The table lists the outward shift of the neighbours and maximum atomic spin moment of 6 point defects in crystals that contain titanium, calculated with r2SCAN+D3(BJ) in VASP 6.6.1.

```
crystal     crystal structure                                               defect  mean outward shift of neighbours (Å)  max. spin moment of an atom (μB)
TiMoTe2S2               P-6m2                  Te-on-Ti antisite, cell of 24 atoms                                 0.166                             0.001
ZrTiSeS3                 P3m1                         Se vacancy, cell of 23 atoms                                 0.245                             0.578
TiSnSe2S2                P3m1          Se vacancy (next to 3 Ti), cell of 23 atoms                                 0.258                             0.590
TiSn2Se2S4               P3m1          Se vacancy (next to 3 Ti), cell of 35 atoms                                 0.261                             0.583
Hf2TiS6                  C2/m  S vacancy (next to 1 Hf and 2 Ti), cell of 26 atoms                                 0.339                             0.619
Hf3TiS8                  P2/m            S vacancy (site 2 of 3), cell of 23 atoms                                 0.357                             0.927
```

At the extremes of maximum atomic spin moment stand the S vacancy in Hf3TiS8 with 0.927 μB and the Te-on-Ti antisite in TiMoTe2S2 with 0.001 μB. Crystals with a larger outward shift of the neighbours mostly have a larger maximum atomic spin moment as well. Compare the Se vacancy in TiSn2Se2S4 and the Se vacancy in TiSnSe2S2: the outward shift of the neighbours is 0.261 Å against 0.258 Å, so larger for the Se vacancy in TiSn2Se2S4, but the maximum atomic spin moment of the Se vacancy in TiSn2Se2S4, 0.583 μB, is smaller than the 0.590 μB of the Se vacancy in TiSnSe2S2.